Calculated density and formation energy of crystals that contain hydrogen

The following density and formation energy of 12 crystals that contain hydrogen come from calculations I ran in SevenNet with SevenNet-l3i5+D3(BJ).

```
crystal	density (g/cm³)	formation energy (eV/atom)
H8C16S3 (P2_12_12_1)	1.724	0.0271
H6C8S (P2_1)	1.423	-0.0389
CeCuSiH (P-3m1)	6.494	-0.5360
BaH2 (P6_3/mmc)	4.610	-0.5437
NaLiH2S2 (Pm)	1.646	-0.7958
InAgH4O4 (P2/m)	4.761	-0.9628
Na2CaH2Cl2 (P4/mmm)	1.607	-1.1724
Na2InH4IO4 (P4/nmm)	3.463	-1.3409
Na2InH4BrO4 (P4/nmm)	3.162	-1.3802
MgZnH4O4 (C2/m)	3.259	-1.4761
LiScH2F2 (R3m)	2.449	-1.8457
YH3O3 (P6_3/m)	3.840	-1.9953
```

Sorting by density does not bring the formation energy into any clear order. I find a mean density of 1.598 g/cm³ for the 3 crystals that contain sulfur and of 3.738 g/cm³ for the remainder.